**A table of defect formation energy and density of states near the Fermi level for point defects in crystals that contain niobium**

We calculated the defect formation energy and density of states near the Fermi level of 7 point defects in crystals that contain niobium with PBEsol, using VASP. The table shows the results.

```
crystal    crystal structure                                      defect  defect formation energy (eV)  DOS within 0.4 eV of the Fermi level (states/eV per atom)
BaNb2PbO6              Fm-3m           Ba interstitial, cell of 31 atoms                         6.379                                                       0.33
ZrNb3C4                 R-3m  Nb vacancy (site 1 of 2), cell of 31 atoms                         6.274                                                       0.30
TaNbC2                 P-6m2                Nb vacancy, cell of 31 atoms                         4.943                                                       0.34
Ta4NbC5                 R-3m                Nb vacancy, cell of 39 atoms                         4.812                                                       0.30
Nb3WC4                 Pm-3m  C vacancy (next to 6 Nb), cell of 31 atoms                         0.521                                                       0.43
TiNbCN                P4/mmm         Ti-on-Nb antisite, cell of 32 atoms                        -0.958                                                       0.38
Ti4NbN5                 R-3m         Ti-on-Nb antisite, cell of 40 atoms                        -1.394                                                       0.42
```

As a tendency, the density of states near the Fermi level decreases as the defect formation energy increases, so crystals with a higher defect formation energy mostly show a lower density of states near the Fermi level. The tendency does not hold for the Ba interstitial in BaNb2PbO6 and the Nb vacancy in Ta4NbC5. Although the defect formation energy of the Ba interstitial in BaNb2PbO6 is higher (6.379 eV against 4.812 eV), its density of states near the Fermi level is higher (0.33 states/eV per atom against 0.30 states/eV per atom).

Each defect is neutral, and its energy is calculated for atoms exchanged with the pure elements.